Calculated longitudinal speed of sound, lattice parameter b and lattice parameter c for crystals of space group P2/m that contain silicon

I calculated the longitudinal speed of sound, lattice parameter b and lattice parameter c of 7 crystals of space group P2/m that contain silicon with PET-OMat-S in UPET 0.3.1, and the table below lists the results. The mean atomic mass is not a result of the calculations. It follows directly from the formula.

| crystal | longitudinal speed of sound (km/s) | mean atomic mass (u) | b (Å) | c (Å) |
|---|---|---|---|---|
| CoNi2RuSi8 | 6.48 | 42 | 3.8352 | 6.755 |
| CoNiRu2Si8 | 6.17 | 45 | 3.8658 | 6.943 |
| CoPdRu2Si8 | 6.09 | 49 | 3.7994 | 7.370 |
| NiIrRu2Si8 | 5.93 | 56 | 3.9797 | 6.915 |
| CoNiIrRuSi8 | 5.85 | 53 | 3.8808 | 6.875 |
| CoPtRu2Si8 | 5.75 | 57 | 3.9487 | 6.968 |
| Hf4Si3Ge | 4.15 | 109 | 3.9306 | 7.493 |

There is a tendency for the mean atomic mass to be lower in crystals whose longitudinal speed of sound is higher, but it does not hold for every pair. Compare NiIrRu2Si8 with CoNiIrRuSi8: the first has the higher longitudinal speed of sound (5.93 km/s against 5.85 km/s) and still the higher mean atomic mass (56 u against 53 u). Along CoNiRu2Si8 6.17 km/s, CoPdRu2Si8 6.09 km/s, CoPtRu2Si8 5.75 km/s, each step down the group lowers the longitudinal speed of sound.